The following ionisation energy and band gap of 15 films that contain silicon come from calculations I ran in GPAW with HSE06@PBE. I took the structures from an earlier relaxation at the r2SCAN level.

```
crystal         crystal structure             film  ionisation energy (eV)  band gap (eV)
SrGaSiH(11-20)               P3m1            4.2 Å                    4.06            1.1
Si5Sn(11-20)                 P3m1  6.0 Å, H-capped                    5.20            2.1
ZnSiAsP(010)                   Cc            3.9 Å                    6.06            2.0
SiGe4(100)                   C2/m  5.7 Å, H-capped                    5.39            2.5
SiGeO4(001)                  P2_1           14.1 Å                    9.44            4.9
SiO2(100)                I4_1/amd            7.0 Å                    8.51            6.4
Si3N4(0001)                P6_3/m            4.4 Å                    6.73            2.7
SiGe(100)                    Ama2  9.8 Å, H-capped                    4.82            1.6
Si3Ge2(001)                  C2/m  5.4 Å, H-capped                    5.71            3.0
Si3Ge(100)                 Pmn2_1  3.9 Å, H-capped                    6.00            3.7
Y2Si2O7(010)               P2_1/c            5.4 Å                    7.42            5.4
SiGe2(101)               I4_1/amd  7.7 Å, H-capped                    4.88            1.9
ZrSiGe2O8(100)               Cmmm            9.3 Å                    8.13            2.7
SnSiO4(110)                C222_1           15.3 Å                    9.64            4.4
SiC(10-10)                 P6_3mc  8.0 Å, H-capped                    5.62            3.8
```

The band gap is largest for SiO2(100) and smallest for SrGaSiH(11-20). Where the ionisation energy is higher, the band gap tends to be larger too.

Si3N4(0001) and SiC(10-10) go against this: Si3N4(0001) has the higher ionisation energy of the two (6.73 eV against 5.62 eV), yet its band gap is smaller (2.7 eV against 3.8 eV). Mean band gap: 4.8 eV for the 5 crystals that contain oxygen, 2.4 eV for the rest.